The table that follows gathers 19 crystals of four elements together with their net spin moment per atom, degree of spin polarisation near the Fermi level and density of states near the Fermi level. The values are not measured but calculated, with optB88-vdW as implemented in VASP. The crystal structures used here had previously been relaxed with PBEsol. The column of mean atomic masses stands apart from the others: its values follow from the composition alone.

| crystal | net moment per atom (μB) | mean atomic mass (u) | degree of spin polarisation (%) | DOS within 0.2 eV of the Fermi level (states/eV per atom) |
|---|---|---|---|---|
| Mn2Ni4HgSi (R-3m) | 0.953 | 71.67 | 16 | 0.626 |
| NbMnSi2Pb2 (C2/m) | 0.532 | 103.07 | 24 | 0.632 |
| MnFe2CoNi4 (Pmmm) | 1.565 | 57.54 | 39 | 0.908 |
| Sr2RuSnO6 (I4/m) | 0.200 | 49.10 | 100 | 0.502 |
| NbCrCN (R3m) | 0.463 | 42.73 | 1 | 0.383 |
| MnFe2Ni2Pt3 (Pmmm) | 1.411 | 108.66 | 26 | 0.905 |
| Mn2CdNi4Si (R-3m) | 0.955 | 60.64 | 18 | 0.634 |
| MnFe2Co5Pt2 (P4mm) | 1.656 | 85.15 | 17 | 1.005 |
| Mn2ZnNi4Si (R-3m) | 0.970 | 54.76 | 23 | 0.629 |
| TaMnSi2Pb2 (C2/m) | 0.538 | 117.74 | 26 | 0.613 |
| MnRhB2P2 (Pm) | 0.318 | 40.24 | 15 | 0.384 |
| TiSi2SnC2 (Imm2) | 0.168 | 41.13 | 4 | 0.495 |
| Fe2CoNi4Pd (Pmmm) | 1.257 | 63.98 | 53 | 0.678 |
| Mn2Ni4AuSi (R-3m) | 0.960 | 71.21 | 27 | 0.688 |
| HfMnSi2Pb2 (C2/m) | 0.549 | 117.33 | 29 | 0.636 |
| Fe2Ni2PdPt3 (Pmmm) | 1.129 | 115.09 | 57 | 0.938 |
| YTiAl2O6 (P4/mmm) | 0.100 | 28.67 | 100 | 0.234 |
| Fe2CoNi2Pt3 (Pmmm) | 1.252 | 109.16 | 44 | 0.683 |
| BaNbMnSb2 (I-4m2) | 0.418 | 105.74 | 30 | 0.555 |

On the whole, crystals with a larger net spin moment per atom also have a higher density of states near the Fermi level, although the rule is not without exceptions. I note an exception in NbCrCN and Sr2RuSnO6. Although NbCrCN has a larger net spin moment per atom (0.463 μB) than Sr2RuSnO6 (0.200 μB), its density of states near the Fermi level of 0.383 states/eV per atom is lower than the 0.502 states/eV per atom found for Sr2RuSnO6. Averaged over the 6 crystals that contain iron, the net spin moment per atom is 1.378 μB. For the remaining crystals the mean is 0.548 μB. The net spin moment per atom ranges from 0.100 μB for YTiAl2O6 to 1.656 μB for MnFe2Co5Pt2.